**Calculated volume per atom and bulk modulus of crystals that contain lithium**

Listed below are the calculated volume per atom and bulk modulus of 18 crystals that contain lithium. The calculations were done with MACE-MPA-0 in MACE. The mean atomic mass is given for reference. It depends only on the formula and was not computed.

\begin{tabular}{lrrr}
\hline
crystal & volume per atom (Å³) & mean atomic mass (u) & bulk modulus (GPa) \\
\hline
Li6HgCl8 (Fm-3m) & 19.3 & 35.1 & 33 \\
LiInAg6O4 (R-3m) & 18.6 & 69.4 & 50 \\
Li4CdAu2Sn (R3m) & 17.4 & 81.6 & 52 \\
LiTi2Ag (P4mm) & 17.2 & 52.6 & 58 \\
LiAgPtSn (F-43m) & 17.2 & 107.2 & 89 \\
Li2InCu (F-43m) & 16.0 & 48.1 & 43 \\
Li5HfAs2N (P4/mmm) & 14.7 & 41.9 & 74 \\
LiYHf2O6 (P4/mmm) & 13.4 & 54.9 & 167 \\
BaLi2MgAs2O8 (P-3) & 12.5 & 32.4 & 82 \\
Li2SnO3 (Cmc2\_1) & 12.4 & 30.1 & 54 \\
LiPTeO6 (Imma) & 11.9 & 29.1 & 134 \\
Li2TaNbO6 (R-3) & 11.0 & 38.4 & 141 \\
Li4Ta3NbO12 (R3) & 10.9 & 42.8 & 112 \\
LiCuIr2O6 (R3) & 10.3 & 55.1 & 175 \\
LiMg6InO8 (P4/mmm) & 10.1 & 24.7 & 148 \\
Li2VOsO6 (R3) & 10.0 & 35.1 & 127 \\
LiAl5O8 (Pmna) & 9.1 & 19.3 & 200 \\
Li3AlGa2O6 (P-31m) & 9.1 & 23.6 & 125 \\
\hline
\end{tabular}

Looking down the table, one sees that the volume per atom mostly runs opposite to the bulk modulus: crystals with a higher bulk modulus usually have a smaller volume per atom. A comparison of LiYHf2O6 with Li4Ta3NbO12 runs against this tendency: LiYHf2O6 has a higher bulk modulus (167 GPa against 112 GPa), and yet its volume per atom, 13.4 Å³, is larger than the 10.9 Å³ of Li4Ta3NbO12. The mean bulk modulus is 126 GPa for the 12 crystals that contain oxygen and 58 GPa for all other entries.